Calculated density, band gap and mean nearest-neighbour distance of crystals that contain gallium

Below are 18 crystals that contain gallium with their density, band gap and mean nearest-neighbour distance. Each value was computed in VASP at the LDA level.

```
crystal	density (g/cm³)	band gap (eV)	mean nearest-neighbour distance (Å)
Hf3Ga3In2 (P-6m2)	10.534	0.00	2.839
ScGa3 (Cu3Au type)	6.598	0.00	2.828
GaIn2Te4 (P3m1)	5.999	0.00	2.756
Ti2AlGa (Pmm2)	5.337	0.00	2.743
LiGaS2 (P-3m1)	3.736	1.32	2.471
Al2GaInSe6 (Cm)	4.447	1.24	2.414
AlGaIn2P4 (Pmm2)	4.205	1.32	2.399
GaBSb2 (R3m)	5.983	0.00	2.360
Ga3AsP2 (Imm2)	4.694	1.27	2.349
GaCuSe2 (Pmn2_1)	5.729	0.00	2.346
Y2ScGaN4 (R-3m)	6.037	0.44	2.259
Y3AlGaIn3N8 (Cm)	7.058	1.19	2.225
Sc2AlGaIn2N6 (C2)	6.462	2.16	2.114
Lu2YGaO6 (P-6m2)	7.736	2.97	2.059
ScGa2N3 (I-4m2)	5.227	2.01	1.966
Al2GaN3 (P6_3mc)	4.349	3.39	1.892
TaGaO4 (C2)	5.675	3.30	1.818
ScGaBN3 (P3m1)	4.552	2.44	1.766
```

In most cases, where the band gap is larger, the mean nearest-neighbour distance is smaller. The trend fails for LiGaS2 against GaCuSe2. Band gap: 1.32 eV and 0.00 eV. Mean nearest-neighbour distance: 2.471 Å and 2.346 Å. The mean nearest-neighbour distance of LiGaS2 is larger despite the larger band gap. Of all entries, Hf3Ga3In2 shows the largest mean nearest-neighbour distance, 2.839 Å. At the other end is ScGaBN3, with 1.766 Å.